## Minimum optical phonon frequency, Young's modulus and maximum zone-centre phonon frequency without LO shift for a set of crystals of three elements

We calculated the minimum optical phonon frequency, Young's modulus and maximum zone-centre phonon frequency without LO shift of 12 crystals of three elements with PET-OMAD-S in UPET and give the results in the table.

| crystal | min. optical phonon at Γ (cm⁻¹) | Young's modulus (GPa) | max. phonon at Γ, no LO shift (cm⁻¹) |
|---|---|---|---|
| Sn4Se3S5 (R3m) | 55 | 63.3 | 302.74 |
| TaNb2C3 (I4/mmm) | 112 | 375.9 | 619.75 |
| ZrTa5C6 (P2/m) | 94 | 401.1 | 690.38 |
| Pt3W2Ge (Cm) | 72 | 244.9 | 246.87 |
| InAuTe2 (R3m) | 22 | 32.6 | 177.00 |
| NbWSi4 (C2/m) | 167 | 330.3 | 380.81 |
| NbWC (P3m1) | 131 | 258.2 | 643.06 |
| Cd2AsCl (R3m) | 24 | 22.6 | 221.69 |
| TaWC (P3m1) | 113 | 314.1 | 669.03 |
| ScAlAg2 (Heusler) | 98 | 79.6 | 235.60 |
| BaLiAs (P6_3/mmc) | 62 | 62.9 | 336.93 |
| PdPtSi (P-62m) | 54 | 154.1 | 381.41 |

The maximum zone-centre phonon frequency without LO shift ranges from 177.00 cm⁻¹ for InAuTe2 up to 690.38 cm⁻¹ for ZrTa5C6. Sorting by Young's modulus roughly sorts by maximum zone-centre phonon frequency without LO shift as well, in the same direction.

Compare TaNb2C3 and TaWC: the Young's modulus is 375.9 GPa for TaNb2C3 and 314.1 GPa for TaWC, while the maximum zone-centre phonon frequency without LO shift is 619.75 cm⁻¹ and 669.03 cm⁻¹. So here the higher Young's modulus goes with the lower maximum zone-centre phonon frequency without LO shift. Taking only the 4 crystals that contain carbon, the mean maximum zone-centre phonon frequency without LO shift comes to 655.55 cm⁻¹, against 285.38 cm⁻¹ for the remaining ones.